### Values of effective electron mass, effective hole mass and band gap in a set of crystals that contain lead

For 18 crystals that contain lead, the effective electron mass, effective hole mass and band gap were calculated with GLLB-SC using GPAW, and the results are collected below. Lattice parameters and atomic positions were fixed at the values from a PBEsol relaxation.

```
crystal             electron mass (mₑ)  hole mass (mₑ)  band gap (eV)
MgPbSe2 (P3m1)                     0.5           0.592          2.138
PbClF (P4/nmm)                     0.5           0.927          5.828
ZnPbSeS (R3m)                      0.5           0.682          1.856
PbSb2O6 (P-31m)                    0.5           0.761          3.408
BaTi2PbO6 (Pmm2)                   0.9           0.742          3.305
Si4PbC5 (I-4)                      0.4           0.535          3.241
Mg3PbTe2Se2 (Cm)                   0.3           0.728          3.035
PbTiO3 (Amm2)                      1.0           0.582          3.276
BaTi2PbO6 (Pmc2_1)                 0.9           1.087          3.638
HgPb5Te5S (Cm)                     0.3           0.386          1.279
CdGePbSe4 (I-4)                    0.8           0.738          2.263
PbF2 (Pnma)                        0.8           2.229          6.963
HgPbSeS (P3m1)                     0.2           0.587          1.140
CdPbS2 (P-4m2)                     0.4           0.862          2.214
MgPbSe2 (R-3m)                     0.3           0.310          1.493
Ca2PbF6 (P-3m1)                    1.2           2.455          7.681
PbCO3 (Pnma)                       0.7           1.496          5.679
ZnPbS2 (P-4m2)                     0.4           0.639          1.451
```

Values of band gap range from 1.140 eV for HgPbSeS to 7.681 eV for Ca2PbF6. Crystals with a larger band gap tend to have a larger effective hole mass as well.

Exceptions exist. One is Si4PbC5, whose band gap of 3.241 eV is larger than the 1.856 eV of ZnPbSeS, while its effective hole mass of 0.535 mₑ is smaller than the 0.682 mₑ of ZnPbSeS. For the 3 crystals that contain fluorine, the mean band gap comes to 6.824 eV. The other crystals average 2.628 eV.

Whether each of these crystals can actually be made is not settled by such calculations, and some are known only in theory.